# Density of states near the Fermi level, formation energy and lattice parameter a of crystals of space group P2 that contain silicon

Using r2SCAN as implemented in GPAW, the density of states near the Fermi level, formation energy and lattice parameter a of 6 crystals of space group P2 that contain silicon were calculated. The results are shown below. The mean atomic mass follows from the formula, so it is not a calculated result.

| crystal | DOS within 0.2 eV of the Fermi level (states/eV per atom) | formation energy (eV/atom) | mean atomic mass (u) | a (Å) |
|---|---|---|---|---|
| TiTaWSi6 | 0.316 | −0.421 | 64.6 | 4.709 |
| ZrTiWSi6 | 0.238 | −0.422 | 54.6 | 4.780 |
| ZrTiMoSi6 | 0.253 | −0.469 | 44.8 | 4.773 |
| TiVMoSi6 | 0.361 | −0.469 | 40.4 | 4.630 |
| TiTaMoSi6 | 0.302 | −0.473 | 54.8 | 4.709 |
| TiNbMoSi6 | 0.310 | −0.500 | 45.0 | 4.714 |

Where the density of states near the Fermi level is higher, the lattice parameter a is mostly smaller. Not every pair follows the pattern. For TiNbMoSi6 and TiTaMoSi6, the densities of states near the Fermi level are 0.310 states/eV per atom and 0.302 states/eV per atom, so TiNbMoSi6 has the higher density of states near the Fermi level, yet the lattice parameters a are 4.714 Å and 4.709 Å, and the lattice parameter a of TiNbMoSi6 is the larger one. Among these crystals, ZrTiWSi6 has the largest lattice parameter a, at 4.780 Å, and TiVMoSi6 the smallest, at 4.630 Å.

Whether each of these crystals can actually be made is not decided by such calculations, and some exist only on paper.